The table lists the maximum atomic spin moment and mean nearest-neighbour distance of 15 films with (110) faces, calculated with PBE in VASP 6.6.1.

```
crystal,crystal structure,film,max. spin moment of an atom (μB),mean nearest-neighbour distance (Å)
FeRh(110),CsCl type,4.3 Å,3.242,2.5218
MnFeCoPt(110),P4mm,8.2 Å,3.870,2.4774
CoSi(110),CsCl type,9.8 Å,0.608,2.3506
Fe2CoNi(110),Pmmm,8.2 Å,2.799,2.4620
TiAlFe2(110),–,"8 Å, Ti at the surface",1.493,2.4921
Al2CoPtRu2(110),P4mm,8.2 Å,1.336,2.4798
Al2CoAg(110),P4/mmm,4.1 Å,0.670,2.5351
FeCoNi2(110),Pmm2,4.1 Å,2.888,2.4100
MnNi2(110),–,"8 Å, Ni at the surface",3.881,2.4376
CoPt(110),P4/mmm,9.5 Å,2.049,2.6072
Zn2NiO3(110),–,"10 Å, Ni at the surface",1.466,1.9256
FeNi(110),P4/mmm,3.6 Å,2.909,2.4316
AlFe(110),–,"8 Å, Al at the surface",2.113,2.5069
MnO(110),rock salt,9.4 Å,4.355,2.1318
FeCo(110),–,"8 Å, Co at the surface",2.525,2.4004
```

No consistent trend connects the mean nearest-neighbour distance with the maximum atomic spin moment in this table. With mean nearest-neighbour distance values of 2.4774 Å and 2.4798 Å, MnFeCoPt(110) and Al2CoPtRu2(110) are close in mean nearest-neighbour distance. Their maximum atomic spin moment values, 3.870 μB and 1.336 μB, are clearly apart. The largest mean nearest-neighbour distance in the table belongs to CoPt(110), at 2.6072 Å, and the smallest mean nearest-neighbour distance to Zn2NiO3(110), at 1.9256 Å.